### Change in volume per atom and distance to the site's neighbours of point defects in crystals that contain lithium, as calculated

The table below lists 11 point defects in crystals that contain lithium with their change in volume per atom and distance to the site's neighbours. All of these values come from PET-OMat-S+D3(BJ) calculations run in UPET.

```
crystal    crystal structure                      defect  change in volume (%)  mean distance to neighbours (Å)
KLiNb2O6                  R3  Ta-doped, cell of 30 atoms                 -0.08                             1.90
LiVPO5                  Pnma  Mg-doped, cell of 32 atoms                  0.86                             2.09
Li2TaPO6                  R3  Ru-doped, cell of 40 atoms                  3.48                             1.91
Li2SiO3               Cmc2_1   B-doped, cell of 36 atoms                 -2.28                             1.49
Li4ZrTiO6                 C2                      25% Mg                  2.80                             2.09
Li2MnN2                P-3m1                     4.17% C                  0.45                             1.99
NaLiTa2O6                 R3  Hf-doped, cell of 40 atoms                  0.96                             2.06
Li7TaO6                   R3  Zn-doped, cell of 28 atoms                  2.84                             2.01
LiNbO3                   R-3  Zr-doped, cell of 40 atoms                  2.28                             2.11
LiO                 P6_3/mmc                      25% As                 27.65                             1.76
LiTa2AgO6                 R3  Mo-doped, cell of 40 atoms                 -0.29                             1.99
```

Sorting by change in volume per atom tells you little about the distance to the site's neighbours. The two don't follow each other in any obvious way in this set. The distance to the site's neighbours is largest for Zr-doped LiNbO3 (2.11 Å) and smallest for B-doped Li2SiO3 (1.49 Å).